# Results of a calculation of densities for crystals with the rock-salt structure that contain germanium

For this numerical experiment the densities of 6 crystals with the rock-salt structure that contain germanium were calculated with r2SCAN, using the unnamed plane-wave code, and the results are collected in the following table. The mean atomic mass in the table is not a result of the calculations but follows directly from the chemical formula.

| crystal | mean atomic mass (u) | density (g/cm³) |
|---|---|---|
| WGe | 128 | 12.68 |
| PdGe | 90 | 8.62 |
| GeSe | 76 | 5.68 |
| FeGe | 64 | 6.74 |
| CrGe | 62 | 6.44 |
| GeF | 46 | 4.62 |

The density spans a range from 4.62 g/cm³ for GeF up to 12.68 g/cm³ for WGe. The density and the mean atomic mass broadly rise together: crystals whose density is higher usually also have a higher mean atomic mass. An exception to the trend appears when FeGe is compared with GeSe. The density of FeGe, 6.74 g/cm³, is higher than that of GeSe, 5.68 g/cm³, and still its mean atomic mass is lower, 64 u against 76 u. The lower density of GeSe compared with FeGe comes despite its heavier atoms. It follows from the volume per atom, which is 22.2 Å³ for GeSe and only 15.8 Å³ for FeGe, and since density is mass over volume per atom, this is the whole explanation.